## Formation energy and lattice parameter a of crystals with the antifluorite structure

The table lists formation energy and lattice parameter a for 16 crystals with the antifluorite structure, calculated with PET-OMAD-S in UPET. The mean atomic mass in the table comes from the formula of each crystal rather than from the calculations.

```
crystal	formation energy (eV/atom)	mean atomic mass (u)	a (Å)
Si2Sn	0.706	58.3	6.457
K2Te	-1.001	68.6	8.093
Ru2P	-0.365	77.7	5.481
In2Pt	-0.466	141.6	6.374
In2Pd	-0.402	112.0	6.359
Na2Se	-1.040	41.7	6.783
Ga2Pt	-0.568	111.5	5.919
In2Sn	0.055	116.1	7.107
Al2Pt	-0.857	83.0	5.895
Mg2Pb	-0.112	85.3	6.826
Be2Si	0.219	15.4	5.263
In2Rh	-0.285	110.8	6.294
In2Ag	-0.030	112.5	6.550
Pd2Si	-0.698	80.3	5.651
In2Ge	0.109	100.8	6.777
Ca2Si	-0.466	36.1	7.085
```

Knowing the mean atomic mass of a crystal in this set says little about its formation energy.